Crystals of space group Pm that contain nitrogen: lattice parameter b, lattice parameter c, mean nearest-neighbour distance and longitudinal speed of sound

The table lists lattice parameter b, lattice parameter c, mean nearest-neighbour distance and longitudinal speed of sound for 13 crystals of space group Pm that contain nitrogen, calculated with PET-OMat-S+D3(BJ) in UPET 0.3.1.

```
crystal	b (Å)	c (Å)	mean nearest-neighbour distance (Å)	longitudinal speed of sound (km/s)
Si5GeN8	2.939	7.70	1.7400	10.167
Si5SnN8	2.987	7.85	1.7519	8.519
Si4GeSnN8	3.016	7.96	1.7605	8.229
Si3Ge2SnN8	3.047	8.01	1.7772	7.453
Si2Ge3SnN8	3.081	8.06	1.7993	7.182
SiGeSnN4	3.130	8.11	1.8316	6.334
Sc6AlInN8	3.158	10.45	2.1947	8.933
ScAlIn4N6	3.222	7.88	2.2125	6.581
Nb3Al3N8	3.331	8.13	1.9028	6.805
AlGa3In4N8	3.350	10.98	1.9991	6.285
Y3Al3InSbN8	3.357	10.77	1.9839	5.732
Y3Al3Sb2N8	3.392	10.93	2.0034	5.751
Hf5GeN8	3.484	8.51	1.9994	4.870
```

The longitudinal speed of sound ranges from 4.870 km/s for Hf5GeN8 to 10.167 km/s for Si5GeN8. A higher longitudinal speed of sound mostly goes with a smaller lattice parameter b in this table. Compared with Si3Ge2SnN8, Sc6AlInN8 has a higher longitudinal speed of sound (8.933 km/s against 7.453 km/s) but a larger lattice parameter b (3.158 Å against 3.047 Å), contrary to the tendency. Of the crystals listed, 6 contain silicon. Their mean longitudinal speed of sound is 7.981 km/s, against 6.422 km/s for the others.